**Films with (001) faces: calculated density of states near the Fermi level, surface energy and work function**

The table below lists the density of states near the Fermi level, surface energy and work function of 12 films with (001) faces. All values were calculated with PBEsol in the unnamed plane-wave code.

```
crystal        crystal structure    film  DOS within 0.2 eV of the Fermi level (states/eV per atom)  surface energy (J/m²)  work function (eV)
ZrN(001)               rock salt  11.4 Å                                                        0.3                  1.602                 2.4
Nb2W(001)                 I4/mmm  14.6 Å                                                        1.1                  2.806                 3.9
Zr2Cu(001)                I4/mmm  16.6 Å                                                        1.3                  2.309                 4.0
CrCoSi2(001)                P2_1  13.6 Å                                                        0.7                  2.503                 4.0
LuNi4P2(001)            P4_2/mnm   8.9 Å                                                        0.7                  2.146                 4.4
CoNiSiGe(001)               P2_1   9.1 Å                                                        0.5                  1.270                 4.5
CuAgSn(001)               I4/mmm  13.3 Å                                                        0.5                  0.894                 4.5
InP(001)               rock salt  13.6 Å                                                        0.5                  0.506                 4.6
FeNi(001)                   Pmma   4.3 Å                                                        0.7                  2.392                 4.7
CoCu3(001)                  Cmcm   3.5 Å                                                        1.1                  2.105                 4.8
HfCo4Ge6(001)              I-42m   4.3 Å                                                        0.6                  1.680                 5.0
PdSe2(001)                  Pa-3   6.3 Å                                                        0.3                  0.324                 5.1
```

Broadly speaking, the density of states near the Fermi level increases with the surface energy in this set, so that a higher surface energy generally means a higher density of states near the Fermi level. The tendency does not hold for every pair. Compare ZrN(001) and InP(001): ZrN(001) has the higher surface energy (1.602 J/m² against 0.506 J/m²), while its density of states near the Fermi level is lower (0.3 states/eV per atom against 0.5 states/eV per atom). The same kind of deviation appears for CrCoSi2(001) and CoCu3(001). The surface energy is higher for CrCoSi2(001) (2.503 J/m²) than for CoCu3(001) (2.105 J/m²), and yet CrCoSi2(001) has the lower density of states near the Fermi level, 0.7 states/eV per atom compared with 1.1 states/eV per atom. Among these crystals, the surface energy is highest for Nb2W(001) and lowest for PdSe2(001), with values of 2.806 J/m² and 0.324 J/m² respectively.